Calculated with r2SCAN in the unnamed plane-wave code, the effective electron mass, static permittivity, volume per atom and birefringence of 12 crystals that contain bromine are collected in the table below.

```
crystal             electron mass (mₑ)  static relative permittivity  volume per atom (Å³)  birefringence, extraordinary less ordinary index
K2BrClO6 (R3m)                     0.9                          5.86                 16.64                                           -0.1278
KBrO3 (R3m)                        0.7                          6.26                 16.91                                           -0.1325
Rb2IBrO6 (R3m)                     0.6                          6.67                 18.47                                           -0.1312
Ca2AuBrO2 (R-3m)                   0.6                          8.70                 19.83                                           -0.0390
Ba4I2BrClF4 (I4mm)                 0.5                          8.54                 27.62                                           -0.0368
Ac4BrCl3O4 (I4mm)                  0.5                         13.44                 22.07                                           -0.0363
Ac4Br3ClO4 (I4mm)                  0.5                         13.32                 23.05                                           -0.0382
RbBr (rock salt)                   0.4                          4.79                 41.53                                            0.0000
CsCdBr3 (P6_3/mmc)                 0.4                          9.79                 35.27                                            0.0541
Cs2BrCl (P4/mmm)                   0.3                          8.00                 38.07                                            0.0024
CsBr (CsCl type)                   0.3                          7.16                 40.41                                            0.0000
CsMgBr3 (P6_3/mmc)                 0.3                          7.78                 33.28                                            0.0181
```

- In general, a larger effective electron mass goes with a lower birefringence in this table.
- The tendency does not hold for CsCdBr3 and CsBr. Of the two, CsCdBr3 has the larger effective electron mass (0.4 mₑ against 0.3 mₑ), while its birefringence is higher: 0.0541 against 0.0000.
- Among these crystals, CsCdBr3 has the highest birefringence, at 0.0541, while KBrO3 has the lowest, at -0.1325.
- Of the entries, 6 contain oxygen, and their mean birefringence is -0.0842, compared with 0.0063 for the remaining crystals.

These results do not show whether each crystal can be made. Some are known only on paper.